Crystals of space group I-42d and their band gaps

For 13 crystals of space group I-42d we compute the band gaps with LDA, using FLEUR MaX-R8.1, and collect the results in the table below. We take the crystal structures from relaxations carried out beforehand with r2SCAN. The column of mean atomic masses follows from the formulas and owes nothing to the calculations.

| crystal | mean atomic mass (u) | band gap (eV) |
|---|---|---|
| AlAgTe2 | 97.5 | 0.950 |
| CdSnP2 | 73.3 | 0.178 |
| LiBS2 | 20.5 | 2.258 |
| SiPbP2 | 74.3 | 0.000 |
| GaAlP2 | 39.7 | 1.475 |
| CaSiP2 | 32.5 | 1.189 |
| GeSe2 | 76.9 | 1.526 |
| CdSiP2 | 50.6 | 1.242 |
| MgSiAs2 | 50.6 | 1.132 |
| MgSnAs2 | 73.2 | 0.357 |
| MgGeAs2 | 61.7 | 0.574 |
| CuBS2 | 34.6 | 1.633 |
| GaAlN2 | 31.2 | 2.915 |

Among these crystals, GaAlN2 has the largest band gap, 2.915 eV, and SiPbP2 the smallest, 0.000 eV. Crystals with a higher mean atomic mass mostly have a smaller band gap. Compare GeSe2 with MgSiAs2. The mean atomic mass of GeSe2 is higher (76.9 u against 50.6 u), while its band gap is larger (1.526 eV against 1.132 eV). Likewise, AlAgTe2 reaches a higher mean atomic mass than CdSnP2 (97.5 u versus 73.3 u) and still has a larger band gap, with 0.950 eV against 0.178 eV.